Table of volume per atom and lattice parameter c: crystals of space group P4/mmm that contain molybdenum

The following table holds 6 crystals of space group P4/mmm that contain molybdenum together with their volume per atom and lattice parameter c, all calculated by me with SOGGA in VASP 6.6.1.

\begin{tabular}{lrr}
\hline
crystal & volume per atom (Å³) & c (Å) \\
\hline
NbAl6Mo & 15.168 & 8.42 \\
Pt2WMo & 14.879 & 8.17 \\
Rh2WMo & 14.252 & 7.74 \\
Ru2WMo & 14.352 & 7.59 \\
NbCo6Mo & 11.367 & 7.15 \\
NbCu6Mo & 12.574 & 5.90 \\
\hline
\end{tabular}

Among these crystals, the lattice parameter c of NbAl6Mo is largest, at 8.42 Å, while that of NbCu6Mo is smallest, at 5.90 Å. In most cases, the crystal with the larger volume per atom also has the larger lattice parameter c. I note an exception in Ru2WMo and Rh2WMo: Ru2WMo has the larger volume per atom (14.352 Å³, against 14.252 Å³ for Rh2WMo), while its lattice parameter c of 7.59 Å is smaller than the 7.74 Å of Rh2WMo.